### Crystals of three elements: calculated longitudinal speed of sound, transverse speed of sound and Poisson's ratio

Calculations with PET-OMAD-S in UPET 0.3.1 supply the longitudinal speed of sound, transverse speed of sound and Poisson's ratio of 13 crystals of three elements, and the table collects the results.

```
crystal,structure,longitudinal speed of sound (km/s),transverse speed of sound (km/s),Poisson's ratio
B5Sb4As,R3m,5.738,3.45,0.2181
Sr6GaAs5,P6_3/mcm,3.723,2.19,0.2350
Li2ZnGe,F-43m,4.583,2.69,0.2379
K4BrF3,Pm-3m,3.944,2.27,0.2508
HfMo5N6,C2/m,7.508,4.29,0.2568
TaCo2Ru,P4/mmm,5.698,3.17,0.2760
VMo3N4,P-6m2,7.938,4.30,0.2930
Al6CuRu2,C2/m,6.031,3.10,0.3203
ScGaN2,Cm,6.903,3.47,0.3314
Pd4Si3Ge,Pm,5.299,2.65,0.3340
TaWMo2,Cmm2,5.014,2.46,0.3414
Ni4Si5Ge3,P-43m,5.548,2.59,0.3608
Cu2IN,C2,4.011,1.45,0.4243
```

Cu2IN stands out with a Poisson's ratio of 0.4243, the highest in the table, while the Poisson's ratio of B5Sb4As, at 0.2181, is the lowest. Comparing the Poisson's ratio with the transverse speed of sound across the table, we find no consistent pattern connecting them.